### Calculated densities of states near the Fermi level of crystals that contain germanium

The table lists the densities of states near the Fermi level of 6 crystals that contain germanium, calculated with BLYP in VASP. Structural relaxation preceded these calculations and used PBE. Unlike the other columns, the mean atomic mass comes from the formula, not from the calculations.

```
crystal     structure  DOS within 0.2 eV of the Fermi level (states/eV per atom)  mean atomic mass (u)
Ti2SiGe          P2/m                                                       0.59                    49
SrZrAl2Ge2       Imm2                                                       0.27                    63
CoGe             C2/m                                                       0.56                    66
W3SiGe5          Fmm2                                                       0.25                   105
GeSn             R-3m                                                       0.19                    96
WMoSi2Ge2        Cmmm                                                       0.16                    80
```

Ordered by density of states near the Fermi level, the crystals fall roughly into the reverse order of mean atomic mass. Compared with WMoSi2Ge2, W3SiGe5 has a higher density of states near the Fermi level (0.25 states/eV per atom against 0.16 states/eV per atom) but a higher mean atomic mass (105 u against 80 u), contrary to the trend.